## Bulk modulus, minimum direct gap and mean nearest-neighbour distance of crystals of space group C2

Listed below are the bulk modulus, minimum direct gap and mean nearest-neighbour distance of 10 crystals of space group C2. The values were calculated with VASP at the PBEsol level.

```
crystal,bulk modulus (GPa),minimum direct gap (eV),mean nearest-neighbour distance (Å)
Zn2Cd2Te3Se,48.5,0.8,2.5749
Cd2Sn2AsP3,62.0,0.1,2.5399
Li2Ga2TeSe3,35.9,2.0,2.4671
Li2Ga2TeS3,40.8,2.5,2.3574
Li2Ga2TeO3,53.8,1.9,1.9529
Si3Ge2SnN8,211.3,2.5,1.7719
HfSi3Ge2N8,185.5,2.0,1.7693
Sn2CO6,36.4,1.6,1.6351
Si3CO8,32.1,5.8,1.5239
SnC2O6,95.8,3.2,1.4458
```

A clear connection between minimum direct gap and bulk modulus cannot be established from these data. The 3 crystals that contain silicon show a mean bulk modulus of 143.0 GPa, compared with 53.3 GPa for the remaining ones. The highest bulk modulus is found for Si3Ge2SnN8 (211.3 GPa), the lowest for Si3CO8 (32.1 GPa).